### A worked example: volume per atom and density in crystals that contain oxygen

We calculated the volume per atom and density of 10 crystals that contain oxygen with RPBE+D3(BJ), running the calculations in the unnamed plane-wave code. The table gathers the results. The mean atomic mass in the table is not a result of the calculations. It follows directly from the chemical formula.

```
crystal	mean atomic mass (u)	volume per atom (Å³)	density (g/cm³)
CdO (rock salt)	64	12.1	8.8
SnO2 (rutile)	50	11.9	7.0
NiO (rock salt)	37	9.0	6.9
CoO (rock salt)	37	9.6	6.5
FeO (rock salt)	36	9.5	6.3
MnO (rock salt)	35	11.0	5.3
MnO2 (P-3m1)	29	10.8	4.4
MgO (rock salt)	20	8.5	4.0
CaO (rock salt)	28	12.0	3.9
SiO2 (I4/mmm)	20	17.7	1.9
```

The highest density belongs to CdO (8.8 g/cm³), the lowest to SiO2 (1.9 g/cm³). A crystal with a higher mean atomic mass will, more often than not, also have a higher density.

CaO and MgO run against this tendency. CaO has the higher mean atomic mass of the two (28 u and 20 u), while its density is lower (3.9 g/cm³ and 4.0 g/cm³). The density of a crystal follows from two numbers: the mean atomic mass and the volume per atom. Dividing the first, in u, by the second, in Å³, and multiplying by 1.6605 gives g/cm³.